I ran MACE-MPA-0+D3(BJ) calculations in MACE for 6 crystals of space group P4_2/nmc and collected their density, elastic constant C13 and Young's modulus in the table below.

| crystal | density (g/cm³) | C13 (GPa) | Young's modulus (GPa) |
|---|---|---|---|
| HfO2 | 10.6 | 49 | 155.99 |
| HgI2 | 6.2 | 6 | 8.19 |
| ZrO2 | 5.9 | 78 | 143.49 |
| CdI2 | 5.1 | 9 | 16.21 |
| SnS2 | 4.0 | 21 | 34.28 |
| SiS2 | 2.5 | 9 | 46.53 |

HfO2 has the highest density in the table, 10.6 g/cm³, and SiS2 has the lowest density, 2.5 g/cm³. I see no clear relation between density and elastic constant C13 in this table.